# Computed density of states near the Fermi level and work function for films with (010) faces

The table below lists the density of states near the Fermi level and work function of 6 films with (010) faces. I calculated all values with r2SCAN+rVV10 in VASP. Before these calculations, I relaxed the crystal structures with r2SCAN.

```
crystal	crystal structure	film	DOS within 0.2 eV of the Fermi level (states/eV per atom)	work function (eV)
RuWO4(010)	Cmmm	10.3 Å	0.417	5.158
TaAsP(010)	C2/m	10.0 Å	0.246	4.767
TiSi(010)	Cmmm	12.4 Å	0.637	3.620
TiGe2(010)	Fddd	10.7 Å	0.462	4.739
TiPtGe2(010)	Pmc2_1	6.4 Å	0.550	4.841
MoSiGe(010)	Fdd2	4.4 Å	0.720	4.390
```

- Among these crystals, the density of states near the Fermi level of MoSiGe(010) is highest, at 0.720 states/eV per atom, while that of TaAsP(010) is lowest, at 0.246 states/eV per atom.
- The density of states near the Fermi level and the work function tend to move in opposite directions: where the density of states near the Fermi level is higher, the work function is mostly smaller.
- I note an exception in RuWO4(010) and TaAsP(010): RuWO4(010) has the higher density of states near the Fermi level (0.417 states/eV per atom, against 0.246 states/eV per atom for TaAsP(010)), while its work function of 5.158 eV is larger than the 4.767 eV of TaAsP(010).
- Averaged over the 3 crystals that contain germanium, the density of states near the Fermi level is 0.577 states/eV per atom. The remaining crystals average 0.433 states/eV per atom.